# Calculated values of birefringences across crystals that contain vanadium

Below we give the birefringences for 8 crystals that contain vanadium, as calculated with PBEsol in Quantum ESPRESSO 7.5. The mean atomic mass does not come from the calculations but follows directly from the formula.

| crystal | structure | mean atomic mass (u) | birefringence, extraordinary less ordinary index |
|---|---|---|---|
| VTl3Se4 | I-43m | 122.50 | 0.0000 |
| VCu3S4 | P-43m | 46.23 | 0.0000 |
| VBO4 | I-4 | 20.96 | 0.0021 |
| YV2BiO8 | I-4m2 | 43.98 | 0.2770 |
| BiVO4 | I4_1/amd | 53.99 | 0.3588 |
| VCu3Se4 | P-43m | 69.68 | 0.0000 |
| VCu3Te4 | P-43m | 94.00 | 0.0000 |
| Cs2SrV4O12 | P4/mmm | 39.43 | -0.0393 |

We find no clear trend linking the mean atomic mass to the birefringence across these crystals. For the 4 entries that contain oxygen, the average birefringence comes to 0.1497, while the remaining entries average 0.0000. The highest birefringence belongs to BiVO4 (0.3588) and the lowest birefringence to Cs2SrV4O12 (-0.0393).